The table below gives the formation energy and mean nearest-neighbour distance of 17 crystals of space group P3m1 that contain tin. All values were obtained from PBE calculations carried out in GPAW 26.7.0.

| crystal | formation energy (eV/atom) | mean nearest-neighbour distance (Å) |
|---|---|---|
| SnPb2TeS2 | −0.44 | 3.003 |
| InAuSn | −0.12 | 2.847 |
| ZnSn2Te2Se | −0.28 | 2.834 |
| CuAg2Sn | 0.15 | 2.773 |
| Cu2AgSn | 0.09 | 2.695 |
| Cu7Ag2Sn2Bi | 0.12 | 2.690 |
| Ge11Sn | 0.04 | 2.517 |
| Si5Ge5Sn2 | 0.09 | 2.468 |
| Si5Sn | 0.11 | 2.403 |
| TiSnPbC | 0.48 | 2.286 |
| SnPbC2 | 1.08 | 2.231 |
| TaSiSnC | 0.56 | 2.222 |
| HfTiSnN3 | −0.95 | 2.208 |
| Si12SnC3 | 0.30 | 2.114 |
| Zn3SnO4 | −1.25 | 2.034 |
| SiSnC2 | 0.42 | 1.993 |
| Si7SnC8 | −0.04 | 1.909 |

The mean nearest-neighbour distance gives no useful indication of the formation energy for the crystals listed here. TaSiSnC and HfTiSnN3 have almost the same mean nearest-neighbour distance (2.222 Å and 2.208 Å) but clearly different values of the formation energy (0.56 eV/atom and −0.95 eV/atom). The largest mean nearest-neighbour distance in the table is that of SnPb2TeS2 (3.003 Å), and the smallest is that of Si7SnC8 (1.909 Å).